### Calculated work function and maximum atomic spin moment of films that contain magnesium

The table below lists the work function and maximum atomic spin moment of 6 films that contain magnesium, calculated with PBE in SIESTA 5.4.2. All calculations were performed on structures that had been relaxed beforehand with PBEsol.

```
crystal	crystal structure	film	work function (eV)	max. spin moment of an atom (μB)
MgMn2CdGe2(001)	–	13 Å, Cd at the surface	3.7	2.150
MgCuO2(100)	Pmn2_1	5.0 Å	4.8	0.592
MgMn2GaGe2(001)	–	13 Å, Ga at the surface	4.6	2.236
MgNiO2(11-20)	R-3m	7.4 Å	3.6	1.524
MgMn2AlGe2(001)	–	13 Å, Al at the surface	4.5	2.155
MgMnGe(001)	P4/nmm	19.3 Å	3.0	2.120
```

At the two ends of the range in maximum atomic spin moment are MgCuO2(100), with 0.592 μB, and MgMn2GaGe2(001), with 2.236 μB. Sorting the crystals by work function does not bring out any consistent trend in the maximum atomic spin moment.